Crystals that contain carbon: maximum zone-centre phonon frequency without LO shift, mean nearest-neighbour distance and minimum optical phonon frequency

For 11 crystals that contain carbon, we calculated maximum zone-centre phonon frequency without LO shift, mean nearest-neighbour distance and minimum optical phonon frequency with PBEsol in GPAW. The results are in the table.

| crystal | max. phonon at Γ, no LO shift (cm⁻¹) | mean nearest-neighbour distance (Å) | min. optical phonon at Γ (cm⁻¹) |
|---|---|---|---|
| In2CS (R3m) | 533 | 2.27 | 66.2 |
| TaMoC2 (Imm2) | 640 | 2.18 | 202.8 |
| TaVC2 (P4/mmm) | 699 | 2.15 | 203.6 |
| Si2GeC (P3m1) | 705 | 2.05 | 100.2 |
| HfMoCN (P3m1) | 720 | 2.20 | 144.6 |
| Fe3GeC (Pm-3m) | 723 | 2.01 | 98.8 |
| GeC (P6_3mc) | 780 | 1.98 | 116.2 |
| CdSe3C (R-3c) | 784 | 2.04 | -54.8 |
| Ge3C (P-6m2) | 799 | 2.11 | 48.2 |
| Si7SnC8 (F-43m) | 829 | 1.90 | 160.3 |
| SiC (Fmmm) | 1135 | 1.74 | 223.8 |

In2CS has the largest mean nearest-neighbour distance, at 2.27 Å. SiC has the smallest mean nearest-neighbour distance, at 1.74 Å. A larger mean nearest-neighbour distance tends to go with a lower maximum zone-centre phonon frequency without LO shift. Ge3C is an exception. Its mean nearest-neighbour distance is larger than that of Fe3GeC (2.11 Å against 2.01 Å), but its maximum zone-centre phonon frequency without LO shift is higher (799 cm⁻¹ against 723 cm⁻¹). HfMoCN and TaVC2 break the trend too. The mean nearest-neighbour distance is 2.20 Å for HfMoCN and 2.15 Å for TaVC2, so it is larger for HfMoCN. The maximum zone-centre phonon frequency without LO shift is 720 cm⁻¹ for HfMoCN and 699 cm⁻¹ for TaVC2, so HfMoCN's maximum zone-centre phonon frequency without LO shift is higher. A minus sign in the frequency column marks an imaginary frequency. Such a frequency means that this form of the structure is not stable.